Crystals of space group Pmma: calculated density of states near the Fermi level, formation energy, volume per atom and lattice parameter b

The density of states near the Fermi level, formation energy, volume per atom and lattice parameter b of 12 crystals of space group Pmma were calculated with PBE, using CP2K 2026.2, and are collected in the table.

| crystal | DOS within 0.2 eV of the Fermi level (states/eV per atom) | formation energy (eV/atom) | volume per atom (Å³) | b (Å) |
|---|---|---|---|---|
| CuAuSn2 | 0.362 | -0.05 | 22.0 | 4.2615 |
| ZrTiGe2 | 0.488 | -0.51 | 18.1 | 3.8693 |
| HfPtSi2 | 0.504 | -0.62 | 16.4 | 3.6451 |
| TaNbP2 | 0.594 | -0.62 | 16.2 | 3.4027 |
| WGe | 0.893 | 0.51 | 15.5 | 3.1530 |
| TaNbC2 | 0.378 | -0.57 | 11.2 | 3.1075 |
| NbHg | 0.895 | 0.27 | 19.5 | 3.0215 |
| TaNbN2 | 0.188 | -1.18 | 10.7 | 2.9764 |
| NbCd | 0.810 | 0.23 | 19.5 | 2.8912 |
| NbAg | 0.636 | 0.28 | 17.8 | 2.7798 |
| IrW | 0.615 | -0.31 | 15.0 | 2.7784 |
| CuW | 0.622 | 0.39 | 14.1 | 2.7076 |

A higher density of states near the Fermi level generally goes with a higher formation energy in this set. TaNbP2 and CuAuSn2 run counter to this trend. The density of states near the Fermi level is 0.594 states/eV per atom for TaNbP2 and 0.362 states/eV per atom for CuAuSn2, whereas the formation energy is -0.62 eV/atom and -0.05 eV/atom, so that the formation energy of TaNbP2 is lower despite its higher density of states near the Fermi level. The mean density of states near the Fermi level is 0.387 states/eV per atom among the 3 crystals that contain tantalum and 0.647 states/eV per atom among the remainder. Densities from PBE tend to be slightly too low, because the calculated volumes are usually slightly larger than measured.